For 10 crystals that contain bromine, the band gap and effective electron mass were calculated with LDA, using GPAW 26.7.0, and the results are collected in the table. Before these calculations, the crystal structures had been relaxed with r2SCAN. The column of mean atomic mass comes from the formula, not from the calculations.

```
crystal	mean atomic mass (u)	band gap (eV)	electron mass (mₑ)
PbBrCl (P4/nmm)	107.52	2.3	0.4
Cs2SnBr4Cl2 (I4/mmm)	86.12	1.4	0.4
CsBaBr3 (Pnma)	101.99	4.0	0.3
K2IBr (P4/mmm)	71.25	3.7	0.3
Li2IBr (P4/mmm)	55.17	4.1	0.3
In4BrCl3 (Cm)	80.69	1.1	0.3
In4Br3Cl (Cm)	91.81	1.0	0.2
RbCdBr3 (cubic perovskite)	87.52	0.5	0.1
CsRbCd2Br6 (Fm-3m)	92.26	0.5	0.1
CsCdBr3 (cubic perovskite)	97.01	0.5	0.1
```

The 3 crystals that contain cadmium have a mean band gap of 0.5 eV, the others one of 2.5 eV. As a rule, where the effective electron mass is larger, the band gap is larger too. The tendency does not hold for PbBrCl compared with Li2IBr. With 0.4 mₑ its effective electron mass is larger than the 0.3 mₑ of Li2IBr, while its band gap of 2.3 eV is smaller than 4.1 eV.